Calculated bulk modulus and density across crystals of space group Amm2

We compute the bulk modulus and density of 17 crystals of space group Amm2 with PBEsol, using the unnamed plane-wave code, and collect the results in the table.

```
crystal	bulk modulus (GPa)	density (g/cm³)
Zr5HfAl2N2	146	7.013
MgZn2CdO4	114	5.142
ZrTiAl4O10	181	3.969
TiTa2N3	324	12.156
Ta2VN3	351	12.668
Al2In2BiP3	62	4.788
TiW2CN2	355	12.618
GaIn3BiAs3	49	6.054
V3Rh5	269	10.487
AgAu2Pt3	216	18.947
Ba2HfTiO6	144	7.258
WMoO6	138	5.578
La2SiGe	70	6.199
ScVPb2O6	84	7.500
ZrMo3CN3	306	8.616
Mo2SiGe3	189	8.394
TaWMoP3	236	10.486
```

A higher bulk modulus tends to go with a higher density in this set. An exception is ZrTiAl4O10, whose bulk modulus of 181 GPa is higher than that of La2SiGe (70 GPa), while its density, 3.969 g/cm³, is lower than that of La2SiGe, 6.199 g/cm³. Averaged over the 3 crystals that contain aluminium, the density comes to 5.257 g/cm³, against 9.436 g/cm³ for the rest. Of all entries, AgAu2Pt3 has the highest density, at 18.947 g/cm³, and ZrTiAl4O10 has the lowest, at 3.969 g/cm³.